## Net spin moments per atom of crystals of four elements

The table lists the net spin moments per atom of 10 crystals of four elements. The values were calculated with WC in Quantum ESPRESSO. Structure relaxation was done earlier, with PBEsol. The column for mean atomic mass is taken from the formula of each crystal. It is not a calculated result.

| crystal | structure | net moment per atom (μB) | mean atomic mass (u) |
|---|---|---|---|
| Fe2Co3Ni6Pt | Pm | 1.210 | 69.6 |
| MnFe2Pd4Pt5 | Pmm2 | 1.080 | 130.6 |
| HfCoNiSi2 | I-4m2 | 0.001 | 70.5 |
| Ta5NbFe2S12 | P321 | 0.058 | 74.7 |
| SrCaRu2O6 | I-42m | 0.312 | 42.6 |
| Cs2TiPCl | P-6m2 | 0.380 | 76.0 |
| LaFe2RuO6 | R3 | 0.100 | 44.8 |
| TiNb2VO8 | C2/m | 0.206 | 34.4 |
| Ti2MnPbO6 | R3 | 0.500 | 45.4 |
| MnFeCo4Ni2 | P3m1 | 1.113 | 58.0 |

The net spin moment per atom of Fe2Co3Ni6Pt is 1.210 μB. This is the largest value in the table. The net spin moment per atom of HfCoNiSi2 is the smallest, at 0.001 μB. In this table, the mean atomic mass and the net spin moment per atom show no clear relation. The 3 crystals that contain manganese have a mean net spin moment per atom of 0.898 μB. The others have a mean of 0.324 μB.